Crystals of space group R-3, mean nearest-neighbour distance and density

Calculated values, CHGNet 0.3.0+D3(BJ) in the chgnet package: mean nearest-neighbour distance and density for 9 crystals of space group R-3, one row per crystal. The mean atomic mass is fixed by the formula, so it is not part of the calculated results.

```json
[
  {"crystal": "In2O3", "mean atomic mass (u)": 56, "mean nearest-neighbour distance (Å)": 2.14, "density (g/cm³)": 6.7},
  {"crystal": "Ba2LaRuO6", "mean atomic mass (u)": 61, "mean nearest-neighbour distance (Å)": 2.18, "density (g/cm³)": 6.4},
  {"crystal": "La4Ti3O12", "mean atomic mass (u)": 47, "mean nearest-neighbour distance (Å)": 2.03, "density (g/cm³)": 6.4},
  {"crystal": "Ga2O3", "mean atomic mass (u)": 37, "mean nearest-neighbour distance (Å)": 1.92, "density (g/cm³)": 6.0},
  {"crystal": "ZrHf2S6", "mean atomic mass (u)": 71, "mean nearest-neighbour distance (Å)": 2.54, "density (g/cm³)": 5.3},
  {"crystal": "AsI3", "mean atomic mass (u)": 114, "mean nearest-neighbour distance (Å)": 2.84, "density (g/cm³)": 5.1},
  {"crystal": "PI3", "mean atomic mass (u)": 103, "mean nearest-neighbour distance (Å)": 2.47, "density (g/cm³)": 4.5},
  {"crystal": "LiNbO3", "mean atomic mass (u)": 30, "mean nearest-neighbour distance (Å)": 1.95, "density (g/cm³)": 4.4},
  {"crystal": "Al2O3", "mean atomic mass (u)": 20, "mean nearest-neighbour distance (Å)": 1.85, "density (g/cm³)": 3.8}
]
```

Crystals with a higher mean atomic mass mostly have a larger mean nearest-neighbour distance as well, though not in every case. I note Ga2O3 as an exception. Against LiNbO3, it has the higher mean atomic mass (37 u against 30 u), while its mean nearest-neighbour distance is smaller (1.92 Å against 1.95 Å). Going down the group in the series Al2O3 1.85 Å, Ga2O3 1.92 Å, In2O3 2.14 Å, the mean nearest-neighbour distance rises at each step.